This entry gives the calculated mean nearest-neighbour distance and formation energy for 13 crystals of space group R-3m, obtained with PBEsol in GPAW.

```
crystal  mean nearest-neighbour distance (Å)  formation energy (eV/atom)
FeCo                                   2.484                        0.08
Li3Al2                                 2.725                       -0.18
Sn2TeS                                 2.949                       -0.36
Hf2NO                                  2.234                       -2.09
Ta2VC2                                 2.133                       -0.58
CuIr                                   2.617                        0.12
CoRu                                   2.544                        0.19
Al8C5                                  2.044                        0.18
AlCo                                   2.475                       -0.24
WB2                                    1.931                       -0.39
MgPbN2                                 2.301                        0.12
AlCu                                   2.583                       -0.12
LiMg                                   3.084                       -0.03
```

No crystal here exceeds CoRu in formation energy (0.19 eV/atom), and none falls below Hf2NO (-2.09 eV/atom). The formation energy and the mean nearest-neighbour distance show no clear relation in this table.